### Table of band gap and electron affinity for films with (100) faces that contain oxygen

This table holds calculated values of the band gap and electron affinity for 7 films with (100) faces that contain oxygen. The calculations were done in SIESTA 5.4.2 at the vdW-DF-C09 level. The crystal structures were not relaxed with the same method. That step had already been done with PBE.

\begin{tabular}{lrrrr}
\hline
crystal & crystal structure & film & band gap (eV) & electron affinity (eV) \\
\hline
ZrHfO4(100) & I-4m2 & 8.0 Å & 3.793 & 2.870 \\
BaSrHf2O6(100) & I-42m & 11.7 Å & 3.666 & 1.950 \\
Sr2ZrTiO6(100) & I4/m & 11.4 Å & 2.935 & 3.013 \\
ScInO3(100) & C2/m & 17.5 Å & 1.929 & 4.158 \\
TiWO5(100) & Pmn2\_1 & 5.7 Å & 1.776 & 5.142 \\
CdSn2O3(100) & C2/m & 4.6 Å & 0.970 & 3.373 \\
BaFe2P2O8(100) & P-1 & 4.0 Å & 0.737 & 4.081 \\
\hline
\end{tabular}

For the electron affinity, the two extremes are TiWO5(100), at 5.142 eV, and BaSrHf2O6(100), at 1.950 eV. Crystals with a larger electron affinity mostly have a smaller band gap, although this is a tendency rather than a strict rule. Not every pair follows this. Although ScInO3(100) has a larger electron affinity than CdSn2O3(100) (4.158 eV against 3.373 eV), its band gap is larger (1.929 eV against 0.970 eV).